For 9 films with (010) faces, the table gives mean nearest-neighbour distance, surface energy, minimum direct gap and electron affinity. The values come from LDA calculations that I run in SIESTA.

| crystal | crystal structure | film | mean nearest-neighbour distance (Å) | surface energy (J/m²) | minimum direct gap (eV) | electron affinity (eV) |
|---|---|---|---|---|---|---|
| Zn2SeS(010) | Pmc2_1 | 6.8 Å | 2.33 | 0.5 | 2.0 | 3.9 |
| TaVO5(010) | P2_1/m | 7.4 Å | 1.77 | 0.8 | 1.7 | 5.2 |
| Ga3AsP2(010) | Imm2 | 17.5 Å | 2.36 | 1.0 | 1.5 | 4.4 |
| SnSiO4(010) | Cmmm | 6.4 Å | 1.84 | 1.3 | 1.5 | 6.3 |
| ZrHf3O8(010) | Cmmm | 10.4 Å | 2.00 | 1.5 | 2.8 | 4.4 |
| LiGaO2(010) | Pna2_1 | 9.6 Å | 1.83 | 1.6 | 2.9 | 3.9 |
| MgZnO2(010) | Cm | 4.9 Å | 1.89 | 1.7 | 2.3 | 3.4 |
| ZrHfO4(010) | Pc | 15.1 Å | 2.05 | 2.3 | 3.5 | 3.7 |
| HfO2(010) | P2_1/c | 7.8 Å | 1.99 | 3.1 | 2.2 | 1.6 |

Of all the crystals here, SnSiO4(010) comes out with the largest electron affinity (6.3 eV), while HfO2(010) has the smallest (1.6 eV). On the whole, the surface energy falls as the electron affinity rises: where the electron affinity is larger, the surface energy tends to be lower. Compare SnSiO4(010) with Zn2SeS(010). The electron affinity is 6.3 eV for SnSiO4(010) and 3.9 eV for Zn2SeS(010). The surface energy is 1.3 J/m² and 0.5 J/m². So SnSiO4(010) has the larger electron affinity and yet the higher surface energy.